Calculations with r2SCAN, carried out in VASP, give the mean nearest-neighbour distance and density of states near the Fermi level of the 7 crystals that contain nitrogen listed below. Unlike the other columns, the mean atomic mass is not calculated but follows directly from the formula.

\begin{tabular}{lrrr}
\hline
crystal & mean atomic mass (u) & mean nearest-neighbour distance (Å) & DOS within 0.2 eV of the Fermi level (states/eV per atom) \\
\hline
HfTi5C2N2 (C2) & 46.99 & 2.1123 & 0.73 \\
Nb2CN (P4/mmm) & 52.96 & 2.2200 & 0.43 \\
Ta2CN (I4\_1/amd) & 96.98 & 2.1675 & 0.42 \\
ZrHfNbN3 (P3m1) & 67.44 & 2.2282 & 0.35 \\
Au4NF (I-4m2) & 136.81 & 2.1787 & 0.30 \\
Zr4TiC2N3 (I4/mmm) & 47.88 & 2.2297 & 0.30 \\
ZrHf3C3N (Pmmm) & 84.59 & 2.3041 & 0.16 \\
\hline
\end{tabular}

HfTi5C2N2 has the highest density of states near the Fermi level in the table, 0.73 states/eV per atom, and ZrHf3C3N the lowest density of states near the Fermi level, 0.16 states/eV per atom. On the whole, a larger mean nearest-neighbour distance goes with a lower density of states near the Fermi level in this table. ZrHfNbN3 and Au4NF run against this tendency: the mean nearest-neighbour distance of ZrHfNbN3 is larger (2.2282 Å against 2.1787 Å), yet its density of states near the Fermi level is higher (0.35 states/eV per atom against 0.30 states/eV per atom). Averaged over the 3 crystals that contain zirconium, the density of states near the Fermi level is 0.27 states/eV per atom. For the remaining crystals the mean is 0.47 states/eV per atom.